Below you will find 12 films that contain nickel. Their maximum atomic spin moment and density of states near the Fermi level were calculated with LDA (VWN), and FLEUR was the program used. One detail to keep in mind is that the crystal structures were relaxed with PBE before these calculations were made.

| crystal | crystal structure | film | max. spin moment of an atom (μB) | DOS within 0.2 eV of the Fermi level (states/eV per atom) |
|---|---|---|---|---|
| Fe2NiRu(110) | P4/mmm | 6.3 Å | 2.82 | 1.86 |
| NiPt(110) | P4/mmm | 7.7 Å | 0.74 | 1.77 |
| NiRhIr(0001) | – | 13 Å, Rh at the surface | 0.49 | 1.71 |
| NiIr2(0001) | – | 13 Å, Ir at the surface | 0.00 | 1.67 |
| VCrNi4(010) | – | 7 Å, Cr at the surface | 2.19 | 1.40 |
| Co5Ni2(111) | – | 14 Å, Ni at the surface | 1.72 | 1.29 |
| Fe5Co6Ni9(111) | – | 10 Å, Co at the surface | 2.83 | 1.04 |
| FeNi3(111) | – | 10 Å, Ni at the surface | 2.91 | 0.93 |
| MnFe2CoNi2(001) | P2/m | 6.1 Å | 3.03 | 0.90 |
| MnFeNi2(110) | Pmmm | 8.3 Å | 3.56 | 0.88 |
| Fe5Ni9Pt6(111) | – | 10 Å, Pt at the surface | 2.90 | 0.86 |
| Fe5Ni9Pd6(111) | – | 10 Å, Pd at the surface | 2.96 | 0.85 |

A quick scan shows that the maximum atomic spin moment ranges from 0.00 μB for NiIr2(0001) up to 3.56 μB for MnFeNi2(110). One trend stands out: when the maximum atomic spin moment is larger, the density of states near the Fermi level is in most cases lower.

Looking closely, Fe2NiRu(110) and NiIr2(0001) do not fit the pattern. The maximum atomic spin moment is 2.82 μB for Fe2NiRu(110) and 0.00 μB for NiIr2(0001), while the density of states near the Fermi level is 1.86 states/eV per atom for Fe2NiRu(110) and 1.67 states/eV per atom for NiIr2(0001), so the density of states near the Fermi level of Fe2NiRu(110) is higher. A second exception appears when we compare MnFe2CoNi2(001) with Fe5Ni9Pt6(111). Of the two, MnFe2CoNi2(001) has the larger maximum atomic spin moment (3.03 μB against 2.90 μB), yet its density of states near the Fermi level is higher than that of Fe5Ni9Pt6(111) (0.90 states/eV per atom against 0.86 states/eV per atom). Compare Fe2NiRu(110) and Fe5Co6Ni9(111): their maximum atomic spin moment is nearly the same (2.82 μB and 2.83 μB), but their density of states near the Fermi level differs clearly (1.86 states/eV per atom and 1.04 states/eV per atom). If we average separately, the 7 crystals that contain iron reach a mean maximum atomic spin moment of 3.00 μB, and the rest reach 1.03 μB.